For 7 sheets that contain vanadium, the maximum atomic spin moment and work function were calculated with LDA using GPAW, and the results are given below. The crystal structures were relaxed beforehand with a different method, PBE.

| crystal | max. spin moment of an atom (μB) | work function (eV) |
|---|---|---|
| HfVSe3S | 1.11 | 5.7 |
| ZrTiVS6 | 0.84 | 6.1 |
| V2WS6 | 0.00 | 6.1 |
| VTeSe | 0.93 | 5.5 |
| HfVS4 | 0.91 | 6.0 |
| ZrHfVSe6 | 1.11 | 5.8 |
| Hf2VSe2S4 | 1.02 | 5.9 |

In this table, the work function tends to fall as the maximum atomic spin moment rises. Against this tendency, ZrHfVSe6 combines a larger maximum atomic spin moment than VTeSe (1.11 μB against 0.93 μB) with a work function that is larger (5.8 eV against 5.5 eV). Averaged over the 4 crystals that contain selenium, the maximum atomic spin moment is 1.04 μB, compared with 0.58 μB for the rest.